Here we have 10 crystals of space group P3m1 that contain selenium, and the table gives their formation energy and volume per atom as we calculate them with r2SCAN+rVV10 in the unnamed plane-wave code.

| crystal | formation energy (eV/atom) | volume per atom (Å³) |
|---|---|---|
| NbSeS | -1.133 | 21.1 |
| Ta2WTe2Se2S2 | -0.654 | 22.8 |
| Ti4Te3Se3S2 | -1.070 | 23.8 |
| InGe2SbSe5 | -0.331 | 24.6 |
| Sn2PbSe2S | -0.530 | 26.6 |
| In8MoSe6S | -0.397 | 27.9 |
| In8WSe6S | -0.332 | 28.0 |
| Sc5SbTe7Se2 | -1.284 | 29.0 |
| Hf2Te3Se | -0.951 | 29.6 |
| In8Te2Se3S3 | -0.607 | 29.7 |

If we plot formation energy against volume per atom for these crystals, we get no clear pattern. InGe2SbSe5 has the highest formation energy in the table, -0.331 eV/atom, and Sc5SbTe7Se2 has the lowest, -1.284 eV/atom.